### Crystals that contain platinum: density of states near the Fermi level and Fermi velocity

The table below lists the density of states near the Fermi level and Fermi velocity of 10 crystals that contain platinum, calculated with SOGGA in VASP 6.6.1. Unlike the other columns, the mean atomic mass is simply worked out from the formula.

<table>
<tr><th>crystal</th><th>DOS within 0.2 eV of the Fermi level (states/eV per atom)</th><th>mean Fermi velocity (×10⁵ m/s)</th><th>mean atomic mass (u)</th></tr>
<tr><td>Cd2Pt (antifluorite)</td><td>0.314</td><td>10.35</td><td>140.0</td></tr>
<tr><td>AgPt (P4/nmm)</td><td>0.876</td><td>4.06</td><td>151.5</td></tr>
<tr><td>PtRu (P4/nmm)</td><td>0.843</td><td>5.43</td><td>148.1</td></tr>
<tr><td>PtS (rock salt)</td><td>0.459</td><td>10.90</td><td>113.6</td></tr>
<tr><td>PtRh (P4/nmm)</td><td>1.606</td><td>3.55</td><td>149.0</td></tr>
<tr><td>PtPb2 (fluorite)</td><td>0.484</td><td>8.78</td><td>203.2</td></tr>
<tr><td>Pt2WMo (P4/mmm)</td><td>0.833</td><td>4.20</td><td>167.5</td></tr>
<tr><td>In2Pt (antifluorite)</td><td>0.372</td><td>11.55</td><td>141.6</td></tr>
<tr><td>PtS (zinc blende)</td><td>0.866</td><td>6.17</td><td>113.6</td></tr>
<tr><td>PtSn (NiAs type)</td><td>0.355</td><td>10.49</td><td>156.9</td></tr>
</table>

In most cases, the crystal with the higher density of states near the Fermi level has the lower Fermi velocity. Compare PtS (rock salt) and Cd2Pt: PtS (rock salt) has a higher density of states near the Fermi level, 0.459 states/eV per atom against 0.314 states/eV per atom, and still its Fermi velocity of 10.90 ×10⁵ m/s is higher than the 10.35 ×10⁵ m/s of Cd2Pt. PtRh has the highest density of states near the Fermi level in the table, 1.606 states/eV per atom, and Cd2Pt the lowest, 0.314 states/eV per atom.